## Calculation of minimum direct gap and mean nearest-neighbour distance for crystals of space group R3

Calculated values of the minimum direct gap and mean nearest-neighbour distance are reported here for 10 crystals of space group R3. All calculations were carried out in VASP 6.6.1 at the PBE level.

<table>
<tr><th>crystal</th><th>minimum direct gap (eV)</th><th>mean nearest-neighbour distance (Å)</th></tr>
<tr><td>AlB2N3</td><td>5.2</td><td>1.625</td></tr>
<tr><td>YScAl2O6</td><td>4.7</td><td>1.961</td></tr>
<tr><td>MgZnSi2O6</td><td>4.5</td><td>1.832</td></tr>
<tr><td>BaHfAl2O6</td><td>4.3</td><td>2.003</td></tr>
<tr><td>KNaSb2O6</td><td>2.8</td><td>2.111</td></tr>
<tr><td>LiTaNbAgO6</td><td>2.3</td><td>1.980</td></tr>
<tr><td>Zn2CdS3</td><td>1.6</td><td>2.390</td></tr>
<tr><td>SrHfFe2O6</td><td>0.9</td><td>2.016</td></tr>
<tr><td>NaLiTa2Se6</td><td>0.7</td><td>2.528</td></tr>
<tr><td>NaLiNbSbS6</td><td>0.6</td><td>2.486</td></tr>
</table>

A tendency is seen for the mean nearest-neighbour distance to fall as the minimum direct gap rises: a larger minimum direct gap mostly goes with a smaller mean nearest-neighbour distance. Against the trend, a larger minimum direct gap is found for YScAl2O6 than for MgZnSi2O6 (4.7 eV and 4.5 eV), whereas the mean nearest-neighbour distance of YScAl2O6 is larger: 1.961 Å, compared with 1.832 Å. The minimum direct gap ranges from 0.6 eV for NaLiNbSbS6 to 5.2 eV for AlB2N3. The mean minimum direct gap is 4.7 eV for the 3 crystals that contain aluminium and 1.9 eV for all others.